Computed values: maximum gap near the Fermi level and change in volume per atom of point defects in crystals that contain zinc

Below you will find 10 point defects in crystals that contain zinc. Their maximum gap near the Fermi level and change in volume per atom were calculated with r2SCAN, and the unnamed code was the program used.

| crystal | crystal structure | defect | max. gap near the Fermi level (eV) | change in volume (%) |
|---|---|---|---|---|
| ZnO | rock salt | 12.5% Y | 1.32 | 9.5 |
| ZnWO4 | P2/c | Mo-doped, cell of 24 atoms | 2.96 | -0.1 |
| ZnAl2O4 | spinel | 25% Se | 2.24 | 4.0 |
| CaZn3O4 | R3m | 6.25% F | 1.43 | 1.9 |
| ZnGa2S4 | P-42m | Cd-doped, cell of 28 atoms | 2.45 | 2.2 |
| Zn5CdTeSe5 | Cm | 6.67% Cu | 1.37 | -0.7 |
| ZnGeO3 | Pnma | Cd-doped, cell of 40 atoms | 2.59 | 1.5 |
| ZnInAsTe | R3m | Cl-doped, cell of 28 atoms | 0.65 | 0.5 |
| ZnHg2Se3 | C2 | 25% Al | 0.47 | 0.0 |
| Zn3CdO4 | Pm | Sn-doped, −1.5% biaxial strain in the (001) plane, cell of 32 atoms | 0.97 | 1.0 |

Within this table, knowing the change in volume per atom of a crystal does not help to predict its maximum gap near the Fermi level in any clear way.